This table contains 9 crystals of space group P3m1. Their Debye temperature, elastic constant C12, c-axis lattice thermal conductivity at 300 K and longitudinal speed of sound were computed with PET-OMAD-S in UPET 0.3.1.

<table>
<tr><th>crystal</th><th>elastic Debye temperature (K)</th><th>C12 (GPa)</th><th>c-axis lattice thermal conductivity at 300 K (W/(m K))</th><th>longitudinal speed of sound (km/s)</th></tr>
<tr><td>Zn3CdSe2S2</td><td>266.8</td><td>48.4</td><td>7</td><td>4.43</td></tr>
<tr><td>BeCd2Se3</td><td>214.8</td><td>40.1</td><td>3</td><td>3.87</td></tr>
<tr><td>Cd2HgTe3</td><td>140.0</td><td>31.7</td><td>1</td><td>2.93</td></tr>
<tr><td>MgZn2S3</td><td>336.5</td><td>49.3</td><td>14</td><td>5.46</td></tr>
<tr><td>ScAlN2</td><td>636.8</td><td>122.0</td><td>64</td><td>8.57</td></tr>
<tr><td>InAlN2</td><td>510.4</td><td>115.1</td><td>61</td><td>6.82</td></tr>
<tr><td>GaAlAs2</td><td>329.4</td><td>50.6</td><td>25</td><td>5.07</td></tr>
<tr><td>MgBeCdS3</td><td>303.2</td><td>44.7</td><td>3</td><td>5.24</td></tr>
<tr><td>Cd2HgS3</td><td>189.4</td><td>49.6</td><td>1</td><td>3.74</td></tr>
</table>

Crystals with a higher c-axis lattice thermal conductivity at 300 K tend to have a higher Debye temperature as well. An exception is formed by Zn3CdSe2S2 and MgBeCdS3: Zn3CdSe2S2 has the higher c-axis lattice thermal conductivity at 300 K (7 W/(m K) against 3 W/(m K)), yet its Debye temperature is lower (266.8 K against 303.2 K). For the 3 crystals that contain aluminium, the mean c-axis lattice thermal conductivity at 300 K amounts to 50 W/(m K). For all others it is 5 W/(m K).